Results for crystals of space group P-3m1: band gaps

We calculated the band gaps of 11 crystals of space group P-3m1. The calculations used HSE06 and were run in the unnamed plane-wave code. Before these calculations, the structures had been relaxed with PBE+D3(BJ). The formula alone gives the mean atomic mass. No calculation was needed for it.

| crystal | band gap (eV) | mean atomic mass (u) |
|---|---|---|
| TiSnS4 | 1.066 | 49.14 |
| CaMgCl4 | 6.515 | 34.36 |
| ZrSnS4 | 1.551 | 56.36 |
| NiO2 | 2.361 | 30.23 |
| ZrHf2VTe8 | 0.000 | 126.66 |
| Pt3Se4S2 | 0.000 | 107.25 |
| In2SeS | 1.350 | 85.17 |
| SnSeS | 0.000 | 76.58 |
| Bi3Te2O | 0.000 | 149.69 |
| Ti3Se4S2 | 0.000 | 58.18 |
| HfSnS4 | 1.728 | 70.91 |

Crystals with a larger band gap mostly have a lower mean atomic mass. In2SeS and Ti3Se4S2 break the tendency. With 1.350 eV, In2SeS has a larger band gap than Ti3Se4S2, which has 0.000 eV. Yet the mean atomic mass of In2SeS, 85.17 u, is higher than that of Ti3Se4S2, 58.18 u. Down the group, the band gap rises without a break: TiSnS4 1.066 eV, ZrSnS4 1.551 eV, HfSnS4 1.728 eV.